In this exercise we look at 9 oxygen interstitials in crystals that contain oxygen. For each one, the maximum shift of a host atom and gap between filled and empty levels were calculated with PBEsol, using VASP.

```
crystal    crystal structure                            defect  max. shift of a host atom (Å)  gap between filled and empty levels (eV)
NbPO5                 P4/nmm  O interstitial, cell of 29 atoms                           0.51                                       2.0
MnO                     R-3m  O interstitial, cell of 29 atoms                           0.62                                       0.2
ZrHf3O8                 Pmm2  O interstitial, cell of 25 atoms                           0.66                                       4.1
MgZnCdO3              P2_1/m  O interstitial, cell of 25 atoms                           0.68                                       1.1
Zn3AlInO6                R3m  O interstitial, cell of 34 atoms                           0.75                                       1.0
MgZn2O3                 P3m1  O interstitial, cell of 37 atoms                           0.76                                       1.2
LiNbZnO4              P4_122  O interstitial, cell of 29 atoms                           0.76                                       2.3
MgAlInO4                Imma  O interstitial, cell of 29 atoms                           0.82                                       2.5
MnAlInO4                Imma  O interstitial, cell of 29 atoms                           0.82                                       0.5
```

Among the crystals, 3 contain indium. Their maximum shift of a host atom averages 0.80 Å, and that of the other crystals averages 0.67 Å. Comparing maximum shift of a host atom with gap between filled and empty levels, we find no clear relation between the two in this table.